Results for crystals that contain zinc: refractive index, linear thermal expansion coefficient at 300 K, birefringence and band gap

For 8 crystals that contain zinc, the refractive index, linear thermal expansion coefficient at 300 K, birefringence and band gap were calculated with PBEsol, using Quantum ESPRESSO, and are collected in the table.

```
crystal          structure  long-wavelength refractive index  linear thermal expansion at 300 K (×10⁻⁶/K)  birefringence, extraordinary less ordinary index  band gap (eV)
K2MgZnF6             Fm-3m                              1.49                                         17.4                                            0.0000           5.59
MgZnF4              I4_1md                              1.51                                          9.0                                            0.0221           4.61
RbZnF3    cubic perovskite                              1.60                                         18.1                                            0.0000           3.72
ZnCO3                 R-3c                              1.87                                         11.0                                           -0.2523           3.65
ZnBeS2                P3m1                              2.39                                          6.6                                            0.0652           2.94
ZnBeS2               P-4m2                              2.40                                          6.5                                            0.0256           2.93
ZnS               wurtzite                              2.45                                          6.4                                            0.0261           2.15
LiZnP         half-Heusler                              3.16                                         14.6                                            0.0000           1.14
```

Of the listed crystals, RbZnF3 has the largest linear thermal expansion coefficient at 300 K, at 18.1 ×10⁻⁶/K, and ZnS the smallest, at 6.4 ×10⁻⁶/K. Crystals with a larger linear thermal expansion coefficient at 300 K mostly have a lower birefringence. An exception is seen for K2MgZnF6 and ZnCO3: K2MgZnF6 has the larger linear thermal expansion coefficient at 300 K of the two (17.4 ×10⁻⁶/K against 11.0 ×10⁻⁶/K), yet its birefringence is higher (0.0000 against -0.2523).